Below are calculated values of the maximum atomic spin moments for 8 crystals of two elements, obtained with r2SCAN+rVV10 in the unnamed code. Each structure was first relaxed with PBE, and these calculations started from the result. The mean atomic mass needs no calculation, as it follows from the formula alone.

| crystal | structure | max. spin moment of an atom (μB) | mean atomic mass (u) |
|---|---|---|---|
| Co2Cu | I4/mmm | 1.89 | 60.5 |
| Fe4Ni | I4/m | 2.88 | 56.4 |
| Fe2O3 | R-3c | 3.34 | 31.9 |
| FeF2 | rutile | 3.41 | 31.3 |
| Co9Cu | Amm2 | 1.94 | 59.4 |
| FeCo | Imma | 2.93 | 57.4 |
| FeNi3 | Pmmn | 3.15 | 58.0 |
| FeNi | P4/mmm | 2.96 | 57.3 |

As a rule, though not in every case, the crystals with a higher mean atomic mass are those with a smaller maximum atomic spin moment. FeNi3 and Fe4Ni run against this tendency. Although the mean atomic mass of FeNi3 is higher, 58.0 u as against 56.4 u, its maximum atomic spin moment (3.15 μB) is larger than that of Fe4Ni (2.88 μB). The mean maximum atomic spin moment is 2.25 μB among the 3 crystals that contain cobalt and 3.15 μB among those that do not. The largest maximum atomic spin moment in the table belongs to FeF2, at 3.41 μB, while Co2Cu has the smallest, at 1.89 μB.